Below we give the minimum direct gap, ionisation energy and mean nearest-neighbour distance for 14 films that contain gallium, as calculated with LDA in SIESTA 5.4.2.

| crystal | crystal structure | film | minimum direct gap (eV) | ionisation energy (eV) | mean nearest-neighbour distance (Å) |
|---|---|---|---|---|---|
| GaInBiSb(11-20) | R3m | 9.1 Å | 0.58 | 4.40 | 2.72 |
| GaInSb2(11-20) | P3m1 | 6.7 Å | 0.93 | 4.99 | 2.68 |
| GaInTe5(100) | I-4 | 7.9 Å | 0.97 | 5.24 | 2.67 |
| GaSb(110) | zinc blende | 4.3 Å | 1.35 | 4.87 | 2.60 |
| GaInTeS(100) | Pmn2_1 | 4.1 Å | 0.93 | 5.36 | 2.57 |
| Al2Ga4Sb3As3(11-20) | – | 8 Å, Sb at the surface | 1.05 | 4.63 | 2.47 |
| GaAs(110) | zinc blende | 10.0 Å | 1.10 | 5.06 | 2.43 |
| AlGa2As3(11-20) | – | 8 Å, As at the surface | 1.43 | 5.25 | 2.43 |
| Ga3AsP2(010) | Imm2 | 11.7 Å | 1.56 | 5.20 | 2.35 |
| GaCuSe2(110) | I-42d | 4.0 Å | 2.03 | 5.73 | 2.35 |
| Ga3As2P(11-20) | P3m1 | 3.9 Å | 1.90 | 5.39 | 2.35 |
| Sc2Ga3N5(110) | – | 8 Å, Sc at the surface | 0.65 | 3.14 | 2.06 |
| AlGaAsN(11-20) | P3m1 | 5.3 Å | 1.17 | 5.15 | 2.01 |
| Ga2O3(100) | C2/m | 11.9 Å | 2.28 | 7.36 | 1.86 |

The minimum direct gap and the ionisation energy follow a common trend: where the minimum direct gap is larger, the ionisation energy is usually higher too. One exception is GaSb(110): its minimum direct gap is larger than that of GaInTeS(100) (1.35 eV against 0.93 eV), yet its ionisation energy is lower (4.87 eV against 5.36 eV). With 7.36 eV, Ga2O3(100) reaches the highest ionisation energy of the set. Sc2Ga3N5(110) marks the other end with 3.14 eV.